**Calculated Young's modulus and maximum zone-centre phonon frequency without LO shift for crystals of four elements**

The table below lists the Young's modulus and maximum zone-centre phonon frequency without LO shift of 12 crystals of four elements, calculated with PBEsol in the unnamed code.

```
crystal              Young's modulus (GPa)  max. phonon at Γ, no LO shift (cm⁻¹)
Sc3Al2BN6 (C2/m)                    224.66                                  1301
Ta2WCN2 (Amm2)                      646.14                                   677
Al2GaB3As6 (P3m1)                   141.26                                   638
YInCO (P6_3mc)                      181.30                                   562
Al7Sb2As2P3 (R3m)                    95.55                                   448
TiZnCu2S4 (I-42m)                    55.29                                   411
VMo4Si2Ge (I4/mcm)                  315.57                                   410
Al4Co3Ni2Ru3 (P2/m)                 281.50                                   378
LiIn2AgSe4 (I-4)                     36.85                                   334
LiIn2AgTe4 (I-4)                     32.54                                   325
Hg6TeSeS4 (P3m1)                     38.39                                   271
ZrInAgTe3 (P2_1/m)                   47.84                                   205
```

- In most cases, the crystals with the higher Young's modulus also showed the higher maximum zone-centre phonon frequency without LO shift.
- VMo4Si2Ge and Al2GaB3As6 went against this trend. VMo4Si2Ge had the higher Young's modulus of the two (315.57 GPa against 141.26 GPa), yet its maximum zone-centre phonon frequency without LO shift was lower: 410 cm⁻¹ against 638 cm⁻¹.
- The tendency also failed for Al4Co3Ni2Ru3 compared with Al7Sb2As2P3. The Young's modulus was higher for Al4Co3Ni2Ru3, at 281.50 GPa against 95.55 GPa for Al7Sb2As2P3, and yet the maximum zone-centre phonon frequency without LO shift of Al4Co3Ni2Ru3, at 378 cm⁻¹, was lower than the 448 cm⁻¹ of Al7Sb2As2P3.
- Ta2WCN2 came out with the highest Young's modulus, 646.14 GPa. At the other end, LiIn2AgTe4 gave 32.54 GPa.